These 11 sulfur-doped crystals are listed with their substitution energy and density of states near the Fermi level, which we calculated with r2SCAN in VASP.

```
crystal,crystal structure,defect,substitution energy (eV),DOS within 0.4 eV of the Fermi level (states/eV per atom)
ReB2,P6_3/mmc,"S-doped, cell of 24 atoms",3.2,0.15
BaRuO3,P6_3/mmc,"S-doped, cell of 30 atoms",3.2,0.65
RuO2,Pa-3,"S-doped, cell of 48 atoms",2.6,0.52
Hf5C2N3,R-3m,"S-doped, cell of 30 atoms",0.6,0.24
Ag4TeSe5,I4/m,"S-doped, cell of 30 atoms",0.1,0.46
CaCuP,P6_3/mmc,"S-doped, cell of 24 atoms",0.0,0.29
Nb2PC,P6_3/mmc,"S-doped, cell of 32 atoms",-0.2,0.35
HfC,rock salt,"S-doped, cell of 54 atoms",-0.8,0.13
Hf5Te4,I4/m,"S-doped, cell of 27 atoms",-1.0,0.54
Zr3CN,R3c,"S-doped, cell of 30 atoms",-1.3,0.54
W2N3,–,"S-doped, sheet, cell of 35 atoms",-1.8,0.29
```

Looking at density of states near the Fermi level, the range runs from 0.13 states/eV per atom for S-doped HfC up to 0.65 states/eV per atom for S-doped BaRuO3. There is no clear pattern between density of states near the Fermi level and substitution energy across these crystals.

We treat the defects as neutral, with energies for atoms exchanged with the pure elements.